We calculated the minimum direct gap and mean nearest-neighbour distance for 12 films that contain scandium with PBE in Quantum ESPRESSO 7.5. The results are given in the table.

| crystal | crystal structure | film | minimum direct gap (eV) | mean nearest-neighbour distance (Å) |
|---|---|---|---|---|
| ScAlGaN3(11-20) | P3m1 | 4.6 Å | 0.4 | 1.9832 |
| ScZnInO4(11-20) | R3m | 8.6 Å | 1.8 | 2.0059 |
| Sc2AlInN4(010) | C2/m | 7.9 Å | 0.7 | 2.0560 |
| YScAlN3(11-20) | P3m1 | 8.0 Å | 1.1 | 2.0651 |
| LuScO3(001) | – | 12 Å, O at the surface | 4.0 | 2.0992 |
| ScIn2N3(100) | Cmc2_1 | 10.7 Å | 1.3 | 2.1008 |
| Sc2AlN3(001) | – | 14 Å, Al at the surface | 0.2 | 2.1284 |
| ScN(110) | rock salt | 12.8 Å | 0.7 | 2.1471 |
| Y2ScInN4(11-20) | R-3m | 6.8 Å | 1.0 | 2.1573 |
| YSc2InN4(100) | I-4m2 | 11.7 Å | 0.9 | 2.2374 |
| Sc2Se3(010) | Pnma | 3.8 Å | 2.2 | 2.5935 |
| ScTlS2(11-20) | P6_3/mmc | 9.5 Å | 1.5 | 2.6405 |

We found no clear connection between mean nearest-neighbour distance and minimum direct gap among these crystals.